The following table summarizes calculated minimum direct gap, formation energy and effective electron mass for 16 crystals of space group Pmm2. The calculations employed PBEsol as implemented in SIESTA. Unlike the other columns, the mean atomic mass is determined by the formula alone and not by the calculations.

| crystal | minimum direct gap (eV) | formation energy (eV/atom) | mean atomic mass (u) | electron mass (mₑ) |
|---|---|---|---|---|
| BaSrZr2O6 | 3.4 | -3.5734 | 50.3 | 0.564 |
| SrCaZr2O6 | 3.6 | -3.4974 | 40.6 | 0.616 |
| NaYZr2O6 | 3.5 | -3.3286 | 39.0 | 0.508 |
| NaScZr2O6 | 3.4 | -3.2171 | 34.6 | 0.809 |
| Ba2LaNbO6 | 2.6 | -3.1676 | 60.2 | 1.470 |
| Ca2LaNbO6 | 2.7 | -3.0183 | 40.8 | 0.622 |
| NaZr2BiO6 | 3.3 | -2.7577 | 51.0 | 0.505 |
| KNaNb2O6 | 1.8 | -2.6753 | 34.4 | 0.432 |
| HfSnPb2O6 | 2.2 | -2.0645 | 80.8 | 0.427 |
| Sc7GaN8 | 2.3 | -1.7772 | 31.0 | 1.504 |
| YScAl2N4 | 0.8 | -1.7091 | 30.5 | 0.335 |
| SrZr2PbS6 | 0.6 | -1.5522 | 67.0 | 0.331 |
| Zr2ZnPbS6 | 1.6 | -1.1484 | 64.7 | 0.669 |
| AlGaInP3 | 1.2 | -0.3676 | 50.7 | 0.236 |
| Zn4PTe2Br | 0.9 | -0.3000 | 78.4 | 0.113 |
| Al4In4Sb5As3 | 0.3 | -0.1633 | 87.5 | 0.041 |

The largest minimum direct gap in the table, 3.6 eV, belongs to SrCaZr2O6, and the smallest, 0.3 eV, to Al4In4Sb5As3. The minimum direct gap generally runs counter to the formation energy, being smaller in crystals whose formation energy is higher. A counterexample is given by NaZr2BiO6 and Ba2LaNbO6. With a formation energy of -2.7577 eV/atom, NaZr2BiO6 exceeds Ba2LaNbO6 (-3.1676 eV/atom) in this respect, but its minimum direct gap, 3.3 eV, is larger than the 2.6 eV found for Ba2LaNbO6. Averaged over the 9 crystals that contain oxygen, the minimum direct gap is 2.9 eV. The other crystals average 1.1 eV. Whether all of these crystals can actually be made is not determined by calculations of this type, and some exist only in theory.